Calculation of gap between filled and empty levels and maximum atomic spin moment for point defects in crystals that contain oxygen

The gap between filled and empty levels and maximum atomic spin moment of 13 point defects in crystals that contain oxygen have been calculated with PW91, using SIESTA. The results are collected in the following table. Relaxation of the crystal structures was carried out earlier with r2SCAN.

| crystal | crystal structure | defect | gap between filled and empty levels (eV) | max. spin moment of an atom (μB) |
|---|---|---|---|---|
| ZrHfO4 | P-4m2 | Hf vacancy, cell of 23 atoms | 0.336 | 0.75 |
| BPO4 | I-4 | Si-doped, cell of 30 atoms | 0.000 | 0.21 |
| MgCdSn2O6 | R3 | In-doped, cell of 40 atoms | 0.000 | 0.10 |
| MgZnGe2O6 | R3 | N-doped, cell of 40 atoms | 1.159 | 0.78 |
| Si2N2O | Cmc2_1 | B-doped, cell of 30 atoms | 0.054 | 0.27 |
| KPH2SO3 | Cm | H vacancy, cell of 31 atoms | 0.025 | 0.51 |
| Li2GeO3 | Cmc2_1 | F-doped, cell of 36 atoms | 0.440 | 0.38 |
| ZrHf2TiO8 | I-4 | Ti vacancy, cell of 47 atoms | 0.241 | 0.75 |
| LaY2AlO6 | R3 | 8.33% N | 0.750 | 0.73 |
| CsO | Immm | N-doped, cell of 32 atoms | 0.472 | 0.59 |
| KLiTa2O6 | R3 | Ta vacancy (site 1 of 2), cell of 29 atoms | 0.714 | 1.10 |
| AlGa3O6 | R3 | Al vacancy, cell of 39 atoms | 0.000 | 0.52 |
| HfO2 | P4_2/nmc | Hf vacancy, cell of 23 atoms | 0.331 | 0.70 |

The smallest maximum atomic spin moment was calculated for In-doped MgCdSn2O6 and the largest for the Ta vacancy in KLiTa2O6, with values of 0.10 μB and 1.10 μB respectively. Crystals with a larger maximum atomic spin moment tend to have a larger gap between filled and empty levels as well. One exception is given by the Ti vacancy in ZrHf2TiO8, whose maximum atomic spin moment (0.75 μB) is larger than that of N-doped CsO (0.59 μB) while its gap between filled and empty levels (0.241 eV) is smaller than that of N-doped CsO (0.472 eV).